# Crystals of space group Cmcm compared by density and minimum optical phonon frequency

Listed below are 10 crystals of space group Cmcm together with their density and minimum optical phonon frequency, as calculated in SIESTA at the LDA level.

\begin{tabular}{lrr}
\hline
crystal & density (g/cm³) & min. optical phonon at Γ (cm⁻¹) \\
\hline
YGe & 6.2 & 108.03 \\
BaBiClO2 & 6.6 & 77.10 \\
PbBiClO2 & 8.5 & 73.18 \\
BaGe & 5.7 & 70.89 \\
SiGe3 & 4.7 & 57.55 \\
Ge3Sn & 5.5 & 43.87 \\
PbSe & 8.7 & 34.08 \\
Ge3Pb & 6.5 & 28.83 \\
In & 7.6 & 21.43 \\
Li2RuSb2 & 5.8 & -46.90 \\
\hline
\end{tabular}

We find no clear pattern linking the minimum optical phonon frequency to the density in this set. If we separate out the 3 crystals that contain lead, their mean density comes to 7.9 g/cm³, compared with 6.0 g/cm³ for the rest. A word on the signs in the table: any negative frequency should be read as imaginary, which tells us the structure is unstable in this form.